**Calculated density of states near the Fermi level, lattice parameter a, maximum zone-centre phonon frequency without LO shift and density of crystals with the rock-salt structure**

We calculated the density of states near the Fermi level, lattice parameter a, maximum zone-centre phonon frequency without LO shift and density of 11 crystals with the rock-salt structure with LDA, using SIESTA, and collect the results here. With LDA, expect volumes slightly below the measured values and therefore densities slightly above them.

| crystal | DOS within 0.2 eV of the Fermi level (states/eV per atom) | a (Å) | max. phonon at Γ, no LO shift (cm⁻¹) | density (g/cm³) |
|---|---|---|---|---|
| ZrC | 0.152 | 4.6475 | 454 | 6.831 |
| HfSi | 0.253 | 5.2494 | 361 | 9.485 |
| YS | 0.417 | 5.4223 | 310 | 5.040 |
| HfGe | 0.251 | 5.3277 | 233 | 11.030 |
| MgSn | 0.594 | 5.8794 | 210 | 4.674 |
| InS | 0.474 | 5.5498 | 148 | 5.707 |
| SnP | 0.322 | 5.5073 | 138 | 5.952 |
| BiTe | 0.758 | 6.3886 | 107 | 8.574 |
| InBi | 0.620 | 6.1634 | 101 | 9.186 |
| CdTe | 0.431 | 5.9673 | 95 | 7.502 |
| SnAs | 0.327 | 5.7133 | 95 | 6.897 |

As a rule, the lattice parameter a is smaller where the maximum zone-centre phonon frequency without LO shift is higher, with some exceptions. Compare BiTe and SnAs. The maximum zone-centre phonon frequency without LO shift is higher for BiTe (107 cm⁻¹ against 95 cm⁻¹), but the lattice parameter a of BiTe is larger (6.3886 Å against 5.7133 Å), contrary to the trend.